### Computed band gaps of crystals that contain oxygen

Here are band gaps for 7 crystals that contain oxygen. The calculations used HSE06@PBE and were carried out in GPAW 26.7.0. Before these calculations, all structures had been relaxed with PBEsol. Unlike the other columns, the mean atomic mass needs no calculation. It is fixed by the formula.

| crystal | structure | band gap (eV) | mean atomic mass (u) |
|---|---|---|---|
| Al5In3O12 | P1 | 4.6 | 33.6 |
| LiNbAlSbO6 | Pm | 4.1 | 34.5 |
| SrAl2SnO6 | R32 | 2.2 | 35.6 |
| BaSrO4 | Pmn2_1 | 4.4 | 48.2 |
| RbYSO | Pmm2 | 2.4 | 55.6 |
| HfWO5 | I4mm | 3.3 | 63.2 |
| BaSrHf2O6 | Fm-3m | 5.5 | 67.8 |

The band gap ranges from 2.2 eV for SrAl2SnO6 to 5.5 eV for BaSrHf2O6. Sorting by band gap gives no clear order in mean atomic mass.

Whether all of these crystals can be made is not shown by these calculations. Some have never been made.